Surface energy, mean nearest-neighbour distance and density of states near the Fermi level of films with (100) faces that contain silicon

Here are surface energy, mean nearest-neighbour distance and density of states near the Fermi level for 15 films with (100) faces that contain silicon. All values come from PBE calculations run in the unnamed code.

```
crystal	crystal structure	film	surface energy (J/m²)	mean nearest-neighbour distance (Å)	DOS within 0.2 eV of the Fermi level (states/eV per atom)
LaZnNiSi(100)	Cmmm	8.3 Å	1.08	2.54	0.6
TiSi(100)	Pnma	13.1 Å	2.32	2.47	0.6
NiPtSi2(100)	Pmn2_1	3.5 Å	1.54	2.25	0.6
VWMoSi6(100)	Fmm2	6.8 Å	2.16	2.54	0.9
PdPt5Si3(100)	C2	6.1 Å	1.30	2.44	0.3
Co2Si(100)	Pnma	7.3 Å	2.30	2.30	1.1
NiRuSiSn(100)	Pmn2_1	7.4 Å	1.63	2.35	0.5
NiSi(100)	Pnma	5.2 Å	2.08	2.28	0.7
Pt2SiGe(100)	Pmma	5.0 Å	0.57	2.46	0.2
NiPdSi2(100)	Pmn2_1	10.1 Å	1.47	2.32	0.4
ZrTiSi2(100)	Pmn2_1	7.5 Å	1.83	2.51	0.6
NiPdSiGe(100)	Pmn2_1	5.2 Å	1.23	2.33	0.4
TaWSi2Ge2(100)	C2/m	12.3 Å	1.70	2.64	0.6
HfSi(100)	Pnma	17.2 Å	2.45	2.57	0.5
Mn2SiGe(100)	P2_1	13.8 Å	1.48	2.36	0.7
```

Of all crystals in the table, TaWSi2Ge2(100) has the largest mean nearest-neighbour distance (2.64 Å) and NiPtSi2(100) the smallest mean nearest-neighbour distance (2.25 Å). Knowing the mean nearest-neighbour distance here doesn't tell you much about the surface energy.